# Density and mean nearest-neighbour distance across crystals of space group P3m1

The density and mean nearest-neighbour distance in this table come from MACE-MPA-0+D3(BJ) calculations in MACE 0.3.16 and cover 12 crystals of space group P3m1. I took the mean atomic mass straight from the formula, not from the calculations.

```
crystal      density (g/cm³)  mean nearest-neighbour distance (Å)  mean atomic mass (u)
In4TeSeS2              5.080                                 2.64                  91.2
Si7PbC8                4.603                                 1.91                  31.2
Al7InN8                3.925                                 1.90                  26.0
MgCdTe2                4.754                                 2.80                  98.0
AlBP2                  2.716                                 2.06                  24.9
ZnCdSeS                4.979                                 2.42                  72.2
WMo3Se4S4              6.668                                 2.46                  76.3
ZnCdSe2                5.413                                 2.51                  83.9
MgCdS2                 3.510                                 2.47                  50.2
Zr2TiSe3S3             4.711                                 2.55                  62.6
Zr2Hf2Se5S3            6.120                                 2.61                  85.9
MgZn2Hg3S6             5.675                                 2.42                  79.1
```

As a rule, the larger the mean nearest-neighbour distance, the higher the mean atomic mass, although the trend is not strict. Zr2TiSe3S3 does not fit the trend. Compared with MgZn2Hg3S6, its mean nearest-neighbour distance is larger (2.55 Å against 2.42 Å), while its mean atomic mass is lower (62.6 u against 79.1 u). Of all entries, MgCdTe2 has the largest mean nearest-neighbour distance, at 2.80 Å, and Al7InN8 has the smallest, at 1.90 Å.